Comparing layer spacing, mean nearest-neighbour distance and density of states near the Fermi level across sheets that contain sulfur

Below, the table shows the layer spacing, mean nearest-neighbour distance and density of states near the Fermi level of 13 sheets that contain sulfur, as we calculate them with LDA in CP2K.

| crystal | form | layer spacing (Å) | mean nearest-neighbour distance (Å) | DOS within 0.2 eV of the Fermi level (states/eV per atom) |
|---|---|---|---|---|
| CoMoSe2S2 | 2 layers | 5.8337 | 2.302 | 0.71 |
| VS2 | 3 layers | 5.7804 | 2.309 | 0.68 |
| ZrMoS4 | 2 layers | 5.8649 | 2.425 | 0.61 |
| TiMoS4 | 2 layers | 5.7613 | 2.380 | 0.55 |
| VMoS4 | 2 layers | 5.8352 | 2.331 | 0.51 |
| MoSO | 2 layers | 7.7415 | 2.228 | 0.47 |
| SiSnTe2S2 | 3 layers | 6.2490 | 2.493 | 0.34 |
| MoSnS4 | 2 layers | 5.5611 | 2.421 | 0.33 |
| TiSeS | 3 layers | 5.7207 | 2.422 | 0.25 |
| TiSnSe2S2 | 2 layers | 5.7994 | 2.477 | 0.25 |
| TiS2 | 5 layers | 5.4516 | 2.382 | 0.21 |
| ZrSnS4 | 3 layers | 5.6116 | 2.530 | 0.14 |
| GeSb2S4 | parallel, S over Sb | 12.4839 | 2.626 | 0.09 |

Crystals with a higher density of states near the Fermi level tend to have a smaller mean nearest-neighbour distance. SiSnTe2S2 does not follow this trend. Its density of states near the Fermi level is higher than that of TiS2 (0.34 states/eV per atom against 0.21 states/eV per atom), but its mean nearest-neighbour distance is larger (2.493 Å against 2.382 Å). The highest density of states near the Fermi level we find is that of CoMoSe2S2, 0.71 states/eV per atom, and the lowest density of states near the Fermi level is that of GeSb2S4, 0.09 states/eV per atom. If we split the table, the 6 crystals that contain molybdenum reach a mean density of states near the Fermi level of 0.53 states/eV per atom, and the rest reach 0.28 states/eV per atom.